The table lists band gap, ionisation energy and surface energy for 12 films that contain lead. All values were calculated with PBEsol in VASP 6.6.1.

| crystal | crystal structure | film | band gap (eV) | ionisation energy (eV) | surface energy (J/m²) |
|---|---|---|---|---|---|
| Pb3TeSe2(110) | P2/m | 7.6 Å | 0.69 | 4.9 | 0.4 |
| SnPb4Te4Se(11-20) | R3m | 9.1 Å | 0.72 | 4.7 | 0.3 |
| PbSbAsO6(11-20) | P312 | 7.7 Å | 2.50 | 7.2 | 0.9 |
| PbCl2(110) | fluorite | 4.9 Å | 3.60 | 6.8 | 0.1 |
| MgPbSe2(11-20) | R-3m | 4.1 Å | 2.24 | 5.3 | 0.3 |
| Pb5TeSe2S2(100) | I4mm | 6.5 Å | 0.38 | 4.5 | 0.5 |
| Pb2SeS(110) | P2/m | 7.4 Å | 0.80 | 5.0 | 0.4 |
| SnPb4TeSe4(11-20) | R3m | 4.3 Å | 1.27 | 4.7 | 0.3 |
| SnPbSeS(11-20) | P3m1 | 4.1 Å | 1.36 | 4.9 | 0.2 |
| PbF2(001) | P2_12_12_1 | 8.0 Å | 4.49 | 6.5 | 0.3 |
| SnPb4Se5(010) | R-3m | 4.3 Å | 1.32 | 4.7 | 0.3 |
| Pb5Te2Se3(100) | C2/m | 6.4 Å | 0.80 | 4.7 | 0.5 |

Band gap spans from 0.38 eV for Pb5TeSe2S2(100) to 4.49 eV for PbF2(001). So PbF2(001) has the largest band gap and Pb5TeSe2S2(100) the smallest band gap. Look at ionisation energy and band gap side by side. A higher ionisation energy usually comes with a larger band gap. Not every crystal fits. Pb3TeSe2(110) has a higher ionisation energy than SnPb4TeSe4(11-20) (4.9 eV against 4.7 eV), but a smaller band gap (0.69 eV against 1.27 eV). Group the crystals by whether they contain selenium. There are 9 that do, with a mean band gap of 1.06 eV. The others have a mean of 3.53 eV.